## A comparison of band gaps in crystals that contain barium

Calculations with PBE0 in Quantum ESPRESSO 7.5 provided the band gaps of 10 crystals that contain barium, which are presented in the following table. The calculations were performed on structures that had been relaxed with PBEsol beforehand. Unlike the other columns, the mean atomic mass is not a result of the calculations but is obtained from the formula of each crystal.

| crystal | structure | mean atomic mass (u) | band gap (eV) |
|---|---|---|---|
| BaS | rock salt | 85 | 3.7 |
| BaCaTi2O6 | Fm-3m | 37 | 4.1 |
| Ba2HfTiO6 | P4/mmm | 60 | 4.6 |
| BaSrZrTiO6 | F-43m | 46 | 4.7 |
| BaZrO3 | cubic perovskite | 55 | 5.5 |
| BaIF | P4/nmm | 94 | 5.5 |
| Ba2IBrF2 | P4mm | 87 | 6.0 |
| BaCaHf2O6 | Fm-3m | 63 | 6.1 |
| BaCO3 | R-3c | 39 | 6.9 |
| BaF2 | fluorite | 58 | 9.6 |

Taken across the table, mean atomic mass and band gap vary without any evident pattern between them. The 3 crystals that contain fluorine have a mean band gap of 7.0 eV, compared with 5.1 eV for the remaining ones. With a band gap of 9.6 eV, BaF2 stands at the top of the set. BaS stands at the bottom, with 3.7 eV.